### Calculated bulk modulus and formation energy for crystals of space group P3m1

The table below holds calculated values of bulk modulus and formation energy for 8 crystals of space group P3m1. All of them come from rVV10 runs in the unnamed code.

| crystal | bulk modulus (GPa) | formation energy (eV/atom) |
|---|---|---|
| Sn4SeS7 | 35.97 | -0.469 |
| Sc2GeSb2Te7 | 37.18 | -0.553 |
| Bi5AsTe3Se3 | 38.63 | -0.259 |
| ScSn2SbTe5 | 38.65 | -0.483 |
| W2Te3Se | 43.38 | -0.073 |
| WMoSe2S2 | 54.70 | -0.718 |
| W4TeS7 | 57.62 | -0.749 |
| Pt4Se3SO4 | 84.18 | -0.409 |

W2Te3Se has the highest formation energy in the table, -0.073 eV/atom, and W4TeS7 the lowest, -0.749 eV/atom. The bulk modulus and the formation energy show no clear relation in this table. We split the table: the 4 crystals that contain sulfur average -0.586 eV/atom in formation energy, the others -0.342 eV/atom.

Such calculations leave open whether all these crystals can be made, and several of them exist only as calculated structures.